Below are 13 crystals of two elements. We calculated their volume per atom, band gap and density with HSE06, using the unnamed code. The mean atomic mass is taken from the formula. It is not a result of the calculations.

| crystal | structure | volume per atom (Å³) | mean atomic mass (u) | band gap (eV) | density (g/cm³) |
|---|---|---|---|---|---|
| CuO | C2/c | 10.1 | 39.77 | 0.0 | 6.52 |
| CsCl | zinc blende | 59.6 | 84.18 | 5.5 | 2.35 |
| PbO | P4/nmm | 20.2 | 111.60 | 2.0 | 9.16 |
| BP | zinc blende | 11.6 | 20.89 | 2.0 | 3.00 |
| BAs | zinc blende | 13.6 | 42.87 | 1.9 | 5.24 |
| BN | zinc blende | 5.8 | 12.41 | 5.8 | 3.55 |
| SiO2 | P3_121 | 12.6 | 20.03 | 7.8 | 2.63 |
| SiO2 | P4_32_12 | 14.2 | 20.03 | 7.5 | 2.34 |
| TiSe2 | CdI2 type | 21.7 | 68.60 | 0.0 | 5.26 |
| CuO | Cc | 10.2 | 39.77 | 0.0 | 6.50 |
| Al2O3 | R3m | 9.0 | 20.39 | 6.1 | 3.76 |
| SiO2 | I-42d | 15.0 | 20.03 | 7.7 | 2.22 |
| BaTe | P6_3/mmc | 54.1 | 132.47 | 2.7 | 4.07 |

Crystals with a higher density tend to have a smaller band gap. Not all crystals follow it. PbO has a higher density than TiSe2, 9.16 g/cm³ versus 5.26 g/cm³. Its band gap, however, is larger: 2.0 eV versus 0.0 eV. Going down a group gives this series: BN 3.55 g/cm³, BP 3.00 g/cm³, BAs 5.24 g/cm³. The density shows no steady rise or fall.